Films that contain tin compared by mean nearest-neighbour distance, surface energy and electron affinity

We calculated the mean nearest-neighbour distance, surface energy and electron affinity for 13 films that contain tin, using PBEsol in Quantum ESPRESSO 7.5, and collected the results in the table that follows.

| crystal | crystal structure | film | mean nearest-neighbour distance (Å) | surface energy (J/m²) | electron affinity (eV) |
|---|---|---|---|---|---|
| SnGeSiC(11-20) | P3m1 | 3.7 Å | 1.99 | 0.863 | 4.1 |
| MgSnN2(11-20) | R3m | 5.1 Å | 2.00 | 1.498 | 4.8 |
| CdSnO3(001) | C2/m | 7.0 Å | 2.05 | 0.959 | 6.3 |
| Cu2SnS3(010) | Cc | 17.1 Å | 2.28 | 0.500 | 4.9 |
| Ba2Sn(010) | Pnma | 11.1 Å | 3.42 | 0.511 | 2.3 |
| GeSnO4(010) | Cmmm | 13.1 Å | 1.93 | 1.106 | 6.5 |
| SnSe(110) | rock salt | 12.6 Å | 2.80 | 0.355 | 4.1 |
| SnPb2Te2Se(11-20) | P-3m1 | 4.4 Å | 2.87 | 0.270 | 3.6 |
| SnO2(100) | rutile | 9.5 Å | 2.04 | 1.280 | 6.5 |
| SnS(010) | Pnma | 4.0 Å | 2.56 | 0.344 | 4.0 |
| SnSO(001) | P2_13 | 8.6 Å | 2.14 | 0.666 | 5.3 |
| SnSiO4(010) | Cmmm | 12.9 Å | 1.85 | 1.227 | 5.8 |
| Cd2SnO4(010) | Pbam | 9.9 Å | 2.10 | 0.927 | 5.3 |

If you sort by surface energy, the mean nearest-neighbour distances tend to drop as you go, so a higher surface energy mostly goes with a smaller mean nearest-neighbour distance. The tendency does not hold for every pair. Ba2Sn(010) has the higher surface energy (0.511 J/m² against 0.344 J/m² for SnS(010)), yet its mean nearest-neighbour distance of 3.42 Å is larger than that of SnS(010), at 2.56 Å. Likewise, if you compare MgSnN2(11-20) with GeSnO4(010), you find that the surface energy of MgSnN2(11-20) is higher, at 1.498 J/m² versus 1.106 J/m², but the mean nearest-neighbour distance of MgSnN2(11-20) (2.00 Å) is larger than that of GeSnO4(010) (1.93 Å).